### Overview of density and volume per atom for crystals of two elements

For 9 crystals of two elements, the table lists density and volume per atom. These are calculated values, obtained with PET-OMAD-S in UPET. Just to be clear, the mean atomic masses are not computed results but are simply derived from the formulae.

\begin{tabular}{lrrrr}
\hline
crystal & structure & density (g/cm³) & volume per atom (Å³) & mean atomic mass (u) \\
\hline
Si7C3 & R3m & 2.88 & 13.421 & 23 \\
CdS & R3m & 4.85 & 24.747 & 72 \\
Ge7Sn5 & P3 & 5.54 & 27.527 & 92 \\
Al2Mo & Cmmm & 5.59 & 14.834 & 50 \\
AlCu & P2\_13 & 5.67 & 13.261 & 45 \\
BiAs & R3m & 8.60 & 27.403 & 142 \\
WP2 & Cmc2\_1 & 9.37 & 14.520 & 82 \\
Zr3Hg & Pm-3n & 9.39 & 20.973 & 119 \\
ReMo & Cmmm & 15.64 & 14.980 & 141 \\
\hline
\end{tabular}

Broadly, the higher the mean atomic mass, the larger the volume per atom, though the rule is not strict. ReMo goes against this: its mean atomic mass is higher than that of CdS (141 u against 72 u), yet its volume per atom is smaller (14.980 Å³ against 24.747 Å³). With a mean atomic mass of 142 u, BiAs is very close to ReMo at 141 u. Their volume per atom is another matter, at 27.403 Å³ and 14.980 Å³ respectively.